### Mean nearest-neighbour distances in a set of crystals of space group P4mm

For 15 crystals of space group P4mm, the table gives the mean nearest-neighbour distances. These values come from calculations with rVV10, carried out in VASP. The column for mean atomic mass is determined by the formula alone, not by the calculations.

\begin{tabular}{lrr}
\hline
crystal & mean atomic mass (u) & mean nearest-neighbour distance (Å) \\
\hline
CdCu2SnO4 & 52.8 & 2.0515 \\
TiSnPb2O6 & 67.7 & 2.0751 \\
ZrNbPb2O6 & 69.5 & 2.1499 \\
SnPbO3 & 74.8 & 2.1732 \\
MgCd3Ge2O6 & 50.2 & 2.1879 \\
CdAg2SnO4 & 63.9 & 2.2142 \\
CdAu2SnO4 & 86.1 & 2.2247 \\
MgCd3Sn2O6 & 57.9 & 2.2280 \\
In2CdSnO4 & 65.6 & 2.2347 \\
Ni11Ge2Te4 & 76.5 & 2.5308 \\
CdSnS2 & 73.8 & 2.6732 \\
Cd4TeSeS2 & 90.0 & 2.6817 \\
Cd2TeSe & 107.8 & 2.8050 \\
CdSnSe2 & 97.3 & 2.8064 \\
Pb2SeS & 131.4 & 3.0050 \\
\hline
\end{tabular}

The mean atomic mass and the mean nearest-neighbour distance tend to move together. A higher mean atomic mass usually comes with a larger mean nearest-neighbour distance, but not in every case. ZrNbPb2O6 does not fit this tendency: its mean atomic mass is higher than that of MgCd3Sn2O6 (69.5 u against 57.9 u), yet its mean nearest-neighbour distance is smaller (2.1499 Å against 2.2280 Å).

With one element exchanged for its heavier group partner each time, the mean nearest-neighbour distance goes up throughout: CdCu2SnO4 2.0515 Å, CdAg2SnO4 2.2142 Å, CdAu2SnO4 2.2247 Å. The largest mean nearest-neighbour distance in the table belongs to Pb2SeS, at 3.0050 Å, and the smallest to CdCu2SnO4, at 2.0515 Å. With mean atomic masses of 74.8 u and 73.8 u, SnPbO3 and CdSnS2 are nearly level, whereas their mean nearest-neighbour distances of 2.1732 Å and 2.6732 Å are not.